Listed below are the maximum gap near the Fermi level, maximum shift of a host atom and outward shift of the neighbours of 10 oxygen vacancies in crystals that contain oxygen, as calculated in Quantum ESPRESSO with PBEsol.

```
crystal  crystal structure                                                                               defect  max. gap near the Fermi level (eV)  max. shift of a host atom (Å)  mean outward shift of neighbours (Å)
LiNbO3                 R-3                                                          O vacancy, cell of 39 atoms                               2.818                           0.27                                  0.12
La2O3                P-3m1  O vacancy (6-fold site), +1.5% biaxial strain in the (0001) plane, cell of 29 atoms                               2.992                           0.07                                  0.07
TaSbO5                  Pm                                  O vacancy (next to 2 Sb and 1 Ta), cell of 27 atoms                               0.706                           0.36                                  0.03
MgZnO2               P-4m2                                                          O vacancy, cell of 31 atoms                               2.096                           0.24                                 −0.10
MnO                   R-3m                                                          O vacancy, cell of 27 atoms                               0.429                           0.11                                 −0.11
MgZn5O6                 R3                                            O vacancy (site 4 of 4), cell of 23 atoms                               1.451                           0.20                                 −0.14
GeSnO4                Cmmm                                  O vacancy (next to 2 Ge and 1 Sn), cell of 23 atoms                               1.650                           0.76                                 −0.17
Li2SiO3             Cmc2_1                                            O vacancy (4-fold site), cell of 35 atoms                               3.942                           0.26                                 −0.19
MgZn2O3               P3m1                                            O vacancy (site 6 of 6), cell of 35 atoms                               1.526                           0.31                                 −0.22
SiO2              P4_12_12                                                          O vacancy, cell of 23 atoms                               5.582                           0.89                                 −0.29
```

The maximum gap near the Fermi level ranges from 0.429 eV for the O vacancy in MnO to 5.582 eV for the O vacancy in SiO2. There is no evident relation in this table between the maximum gap near the Fermi level of a crystal and its maximum shift of a host atom.